Table of Poisson's ratio, band gap and mean nearest-neighbour distance for crystals that contain arsenic

Below are 8 crystals that contain arsenic with their Poisson's ratio, band gap and mean nearest-neighbour distance. The values come from calculations with HSE06, run in VASP. The mean atomic mass was not calculated with the other values. It is taken from the formula.

| crystal | structure | Poisson's ratio | band gap (eV) | mean atomic mass (u) | mean nearest-neighbour distance (Å) |
|---|---|---|---|---|---|
| LiMgAs | half-Heusler | 0.19 | 2.0 | 35.4 | 2.667 |
| MgSiAs2 | I-42d | 0.29 | 1.8 | 50.6 | 2.421 |
| MgGeAsP | I2_12_12_1 | 0.29 | 2.0 | 50.7 | 2.414 |
| Li2Mg2BiAs | P-4m2 | 0.20 | 1.1 | 57.7 | 2.753 |
| Mg2Ge2SbAs2P | C2 | 0.29 | 1.5 | 62.1 | 2.448 |
| Al4GaSb2As3 | I-4m2 | 0.25 | 1.4 | 64.6 | 2.527 |
| CdSiSbAs | I2_12_12_1 | 0.28 | 0.9 | 84.3 | 2.511 |
| Cd2Si2Sb3As | C2 | 0.28 | 1.0 | 90.1 | 2.531 |

- In general, the larger the mean nearest-neighbour distance, the lower the Poisson's ratio.
- An exception is Li2Mg2BiAs. It has a larger mean nearest-neighbour distance than LiMgAs (2.753 Å and 2.667 Å), yet a higher Poisson's ratio (0.20 and 0.19).
- The table can be split by whether the crystals contain silicon. The 3 that do have a mean Poisson's ratio of 0.28. The others have a mean of 0.24.